### Films that contain oxygen and their calculated mean nearest-neighbour distance and surface energy

This table gives the mean nearest-neighbour distance and surface energy of 8 films that contain oxygen, as obtained from rigid-ion Morse calculations carried out in LAMMPS.

| crystal | crystal structure | film | mean nearest-neighbour distance (Å) | surface energy (J/m²) |
|---|---|---|---|---|
| ZrSiO4(001) | I4_1/a | 8.0 Å | 1.7167 | 1.715 |
| Al2O3(0001) | R-3c | 6.6 Å | 1.7419 | 2.657 |
| GeO2(100) | rutile | 8.8 Å | 1.8177 | 2.099 |
| ZnGeO3(11-20) | R-3 | 7.5 Å | 1.8428 | 1.865 |
| ZnSnO3(001) | C2/m | 11.8 Å | 1.9573 | 1.065 |
| MgZnO2(010) | Pmmn | 4.2 Å | 2.0922 | 1.044 |
| MnO(001) | rock salt | 11.1 Å | 2.2188 | 0.964 |
| BaSrO2(11-20) | R-3m | 5.7 Å | 2.5765 | 1.019 |

Looking down the table, one sees that the mean nearest-neighbour distance mostly runs opposite to the surface energy: crystals with a higher surface energy usually have a smaller mean nearest-neighbour distance. GeO2(100) is an exception to this trend: its surface energy is higher than that of ZrSiO4(001) (2.099 J/m² against 1.715 J/m²), yet its mean nearest-neighbour distance is larger (1.8177 Å against 1.7167 Å). The mean nearest-neighbour distance ranges from 1.7167 Å for ZrSiO4(001) to 2.5765 Å for BaSrO2(11-20).